Calculated mean nearest-neighbour distance and minimum direct gap of sheets that contain antimony

Below are mean nearest-neighbour distance and minimum direct gap of 14 sheets that contain antimony, calculated with LAK using VASP 6.6.1.

```
crystal    mean nearest-neighbour distance (Å)  minimum direct gap (eV)
BSb                                     2.1636                     0.29
ScGe2SbS5                               2.6767                     1.15
InGe2SbS5                               2.6900                     1.25
ScSbTe2S                                2.8467                     1.31
Sb2Se3                                  2.8771                     1.23
InSbTe2S                                2.8959                     0.90
SbAsTe2Se                               2.9338                     0.98
ScSbTe2Se                               2.9349                     1.17
InSbTe2Se                               2.9793                     1.09
BiSbTe2S                                2.9810                     1.10
GeSb2Te4                                3.0187                     0.63
BiSbTe2Se                               3.0727                     1.34
Sb2Te3                                  3.0911                     0.96
PbSb2Te4                                3.1583                     1.23
```

The minimum direct gap is largest for BiSbTe2Se and smallest for BSb, at 1.34 eV and 0.29 eV respectively. Across these crystals, knowing the minimum direct gap says little about the mean nearest-neighbour distance.